The table lists the bulk modulus, band gap and volume per atom of 15 crystals of space group P-43m, all calculated with PBEsol in VASP.

```json
[
  {"crystal": "Hg4Te3Se", "bulk modulus (GPa)": 44.0, "band gap (eV)": 0.0, "volume per atom (Å³)": 33.17},
  {"crystal": "SiSn7", "bulk modulus (GPa)": 45.2, "band gap (eV)": 0.0, "volume per atom (Å³)": 32.74},
  {"crystal": "Mg4Ag4Bi3Sb", "bulk modulus (GPa)": 61.4, "band gap (eV)": 0.0, "volume per atom (Å³)": 23.86},
  {"crystal": "Mg3CdS4", "bulk modulus (GPa)": 59.1, "band gap (eV)": 2.6, "volume per atom (Å³)": 23.05},
  {"crystal": "Mg4NiAg3Sb4", "bulk modulus (GPa)": 71.8, "band gap (eV)": 0.0, "volume per atom (Å³)": 21.35},
  {"crystal": "YSc3Ni4Bi4", "bulk modulus (GPa)": 97.3, "band gap (eV)": 0.2, "volume per atom (Å³)": 20.13},
  {"crystal": "Ga4P3N", "bulk modulus (GPa)": 99.3, "band gap (eV)": 0.0, "volume per atom (Å³)": 17.61},
  {"crystal": "ZnCu3S4", "bulk modulus (GPa)": 91.0, "band gap (eV)": 0.0, "volume per atom (Å³)": 17.45},
  {"crystal": "Al4P3N", "bulk modulus (GPa)": 104.1, "band gap (eV)": 0.4, "volume per atom (Å³)": 17.37},
  {"crystal": "InB3As4", "bulk modulus (GPa)": 103.5, "band gap (eV)": 0.0, "volume per atom (Å³)": 16.94},
  {"crystal": "Nb4Co4Si3Ge", "bulk modulus (GPa)": 207.2, "band gap (eV)": 0.8, "volume per atom (Å³)": 14.55},
  {"crystal": "Sc3AlN4", "bulk modulus (GPa)": 158.2, "band gap (eV)": 2.5, "volume per atom (Å³)": 13.25},
  {"crystal": "Mg4SnN4", "bulk modulus (GPa)": 117.8, "band gap (eV)": 0.7, "volume per atom (Å³)": 13.08},
  {"crystal": "Mg4VN4", "bulk modulus (GPa)": 133.2, "band gap (eV)": 0.0, "volume per atom (Å³)": 12.11},
  {"crystal": "B4P3N", "bulk modulus (GPa)": 195.8, "band gap (eV)": 0.4, "volume per atom (Å³)": 10.03}
]
```

The volume per atom spans from B4P3N, at 10.03 Å³, to Hg4Te3Se, at 33.17 Å³. As the bulk modulus goes up, the volume per atom mostly goes down.

The trend fails for Nb4Co4Si3Ge and Mg4VN4. Nb4Co4Si3Ge leads in bulk modulus, 207.2 GPa to 133.2 GPa, and yet its volume per atom of 14.55 Å³ is larger than the 12.11 Å³ of Mg4VN4. Moving down the group, the volume per atom climbs step by step: B4P3N 10.03 Å³, Al4P3N 17.37 Å³, Ga4P3N 17.61 Å³. The mean volume per atom is 13.91 Å³ for the 6 crystals that contain nitrogen and 22.58 Å³ for all the others.